# Elastic constant C13, maximum zone-centre phonon frequency without LO shift and elastic constant C12 calculated for crystals of space group R-3m that contain bismuth

We calculated the elastic constant C13, maximum zone-centre phonon frequency without LO shift and elastic constant C12 of 12 crystals of space group R-3m that contain bismuth with PET-MAD-S 1.6 in UPET. The results are collected in the table. Mean atomic masses are obtained from the chemical formula, not from the calculations.

| crystal | C13 (GPa) | mean atomic mass (u) | max. phonon at Γ, no LO shift (cm⁻¹) | C12 (GPa) |
|---|---|---|---|---|
| Bi4TeSe3 | 47.41 | 150 | 133 | 61 |
| MgSn2Bi2 | 28.93 | 136 | 155 | 24 |
| Sr3Bi2O8 | 64.70 | 62 | 720 | 46 |
| CuBiBr4 | 19.72 | 99 | 214 | 25 |
| Mg4GaBi | 25.23 | 63 | 254 | 23 |
| Zn6AlBi | 41.06 | 79 | 227 | 73 |
| GaBiN2 | 108.84 | 77 | 535 | 167 |
| Zn6Bi3As | 41.95 | 109 | 180 | 44 |
| CaZrPd4Bi2 | 33.01 | 122 | 182 | 77 |
| Zn6InBi | 35.01 | 90 | 206 | 53 |
| GaInBi2 | 39.78 | 151 | 104 | 30 |
| CuBiCl4 | 27.09 | 69 | 273 | 28 |

As a tendency, the maximum zone-centre phonon frequency without LO shift is lower for the crystals with a higher mean atomic mass. GaBiN2 does not follow this tendency: its mean atomic mass is higher than that of Mg4GaBi (77 u compared with 63 u), yet its maximum zone-centre phonon frequency without LO shift is higher (535 cm⁻¹ compared with 254 cm⁻¹). Among these crystals, the maximum zone-centre phonon frequency without LO shift is highest for Sr3Bi2O8, at 720 cm⁻¹, and lowest for GaInBi2, at 104 cm⁻¹. The mean atomic mass hardly distinguishes Sr3Bi2O8 from Mg4GaBi, at 62 u and 63 u. The maximum zone-centre phonon frequency without LO shift, at 720 cm⁻¹ and 254 cm⁻¹, does.